## Computed outward shift of the neighbours, maximum shift of a host atom and gap between filled and empty levels, point defects in crystals that contain carbon

This table gives calculated outward shift of the neighbours, maximum shift of a host atom and gap between filled and empty levels of 16 point defects in crystals that contain carbon. The calculations were done with PBEsol in GPAW.

| crystal | crystal structure | defect | mean outward shift of neighbours (Å) | max. shift of a host atom (Å) | gap between filled and empty levels (eV) |
|---|---|---|---|---|---|
| VInC2 | R3m | V vacancy, cell of 27 atoms | 0.96 | 3.03 | 0.0 |
| Si2PbC3 | P3m1 | Si vacancy (site 1 of 4), cell of 35 atoms | -0.79 | 2.15 | 0.0 |
| Si5SnC6 | Cm | Si vacancy (site 3 of 5), cell of 23 atoms | 0.39 | 0.83 | 0.1 |
| ZnGeSeC | I2_12_12_1 | Se-on-C antisite, cell of 32 atoms | 0.41 | 0.65 | 0.0 |
| Si6Ge3C | Cm | Si vacancy (site 5 of 6), cell of 29 atoms | -0.34 | 0.56 | 0.0 |
| Si9Ge2C | P3m1 | Si vacancy (site 8 of 9), cell of 47 atoms | 0.24 | 0.49 | 0.0 |
| Si7SnC8 | Pm | Si vacancy (site 7 of 7), cell of 31 atoms | 0.26 | 0.48 | 0.1 |
| Si5Ge2C3 | C2 | C-on-Ge antisite, cell of 30 atoms | -0.32 | 0.35 | 0.4 |
| Na2PdC2 | P-3m1 | Pd-on-Na antisite, −2% biaxial strain in the (0001) plane, cell of 30 atoms | -0.33 | 0.35 | 0.0 |
| SiC | R3m | Si-on-C antisite (site 2 of 5), cell of 40 atoms | 0.23 | 0.31 | 0.2 |
| B2CS | R3m | S-on-C antisite, cell of 28 atoms | 0.27 | 0.28 | 0.0 |
| Si4SnC5 | I-4 | C-on-Si antisite, cell of 40 atoms | -0.23 | 0.24 | 1.5 |
| Si2Ge2SnC | P3m1 | Sn-on-Ge antisite (next to 4 Si), cell of 24 atoms | 0.11 | 0.20 | 0.0 |
| B4C | R-3m | B vacancy (next to 6 B), cell of 29 atoms | 0.04 | 0.16 | 0.0 |
| SnGeSiC | Pmn2_1 | Sn-on-Ge antisite, cell of 32 atoms | 0.11 | 0.15 | 0.0 |
| Y3InC | Pm-3m | In vacancy, cell of 34 atoms | 0.07 | 0.08 | 0.0 |

The maximum shift of a host atom ranges from 0.08 Å for the In vacancy in Y3InC to 3.03 Å for the V vacancy in VInC2. Compared crystal by crystal, outward shift of the neighbours and maximum shift of a host atom follow no recognizable pattern.